I used SevenNet with SevenNet-l3i5 to calculate the Debye temperature, elastic constant C11 and Poisson's ratio for 10 crystals that contain titanium. The table gives the values I obtained. I did not calculate the mean atomic mass, since it can be worked out from the chemical formula alone.

```
crystal	elastic Debye temperature (K)	mean atomic mass (u)	C11 (GPa)	Poisson's ratio
HfTiInCuO6 (R3)	376.7	50	250	0.339
ZrHfTiGeO8 (I-4)	378.5	43	355	0.407
Ti3Nb3Al2C4 (P-3m1)	560.8	44	315	0.288
LiHfTiBiO6 (R3)	360.4	54	196	0.309
Ti2Se2O (P-6m2)	354.4	54	166	0.316
Ti2SnPb3O9 (P4mm)	223.6	65	170	0.363
TiNb2CN2 (P-6m2)	591.2	46	370	0.305
TiNbCo6 (P-6m2)	368.1	62	281	0.383
TiTaCo6 (P-6m2)	346.8	73	293	0.381
Ba3Ti2TaO9 (P4/mmm)	490.3	56	279	0.244
```

There is a rough trend in the table. The crystals with a higher Debye temperature usually also have a higher elastic constant C11. For HfTiInCuO6 and TiTaCo6, the relation is reversed. The Debye temperature of HfTiInCuO6 is higher (376.7 K against 346.8 K), but its elastic constant C11 is lower (250 GPa against 293 GPa).